Band gaps calculated for crystals of 5 elements

We calculated the band gaps of 7 crystals of 5 elements with optB88-vdW, using VASP, and collect the results in the table below. All calculations were performed on structures that had previously been relaxed with r2SCAN+D3(BJ). The column for the mean atomic mass contains values derived from the chemical formulae, not from the calculations.

| crystal | mean atomic mass (u) | band gap (eV) |
|---|---|---|
| TeH2C6S2I2 | 40.0 | 0.51 |
| H2SeC6S2I2 | 36.2 | 0.00 |
| H2C6S2I2O | 31.4 | 0.00 |
| Te2H3C4NO | 30.6 | 0.00 |
| H3Se2C4NO | 21.7 | 0.67 |
| H3C4S2NO | 13.2 | 1.11 |
| H5C9SClO | 11.6 | 1.29 |

The mean band gap is 0.17 eV among the 3 crystals that contain iodine and 0.77 eV among the remaining ones. A larger band gap is, for most of the crystals, accompanied by a lower mean atomic mass. For TeH2C6S2I2 and H2C6S2I2O the trend is reversed: TeH2C6S2I2 has the larger band gap of the two (0.51 eV against 0.00 eV), while its mean atomic mass is higher (40.0 u against 31.4 u).